Summary: mean nearest-neighbour distance and formation energy of crystals that contain scandium

The table lists the mean nearest-neighbour distance and formation energy of 8 crystals that contain scandium, which I calculated with MACE-MPA-0 in MACE 0.3.16. The mean atomic mass is not a calculated result but follows from the formula.

```
crystal      structure  mean nearest-neighbour distance (Å)  formation energy (eV/atom)  mean atomic mass (u)
ScAl2      cubic Laves                                2.841                      -0.489                    33
Sc2ZnS4         spinel                                2.437                      -1.600                    41
Sc6TiAlN8        Fm-3m                                2.213                      -1.803                    29
Y3ScO6              Cm                                2.193                      -3.619                    41
ScCuSeO           Pmm2                                2.155                      -1.622                    51
Sc2O3             C2/m                                2.050                      -3.631                    28
Sc2TaNbO8           P1                                1.957                      -3.244                    41
ScAl3O6             R3                                1.898                      -3.251                    22
```

At the top of the range in formation energy is ScAl2 with -0.489 eV/atom, at the bottom Sc2O3 with -3.631 eV/atom. Broadly, the formation energy rises with the mean nearest-neighbour distance across the table, though not in every case. This does not hold for Y3ScO6 and Sc2TaNbO8. With 2.193 Å against 1.957 Å, Y3ScO6 has the larger mean nearest-neighbour distance, yet its formation energy is lower: -3.619 eV/atom against -3.244 eV/atom. Sc2O3 and ScAl3O6 are a further exception: Sc2O3 has the larger mean nearest-neighbour distance (2.050 Å against 1.898 Å), yet its formation energy is lower than that of ScAl3O6 (-3.631 eV/atom against -3.251 eV/atom).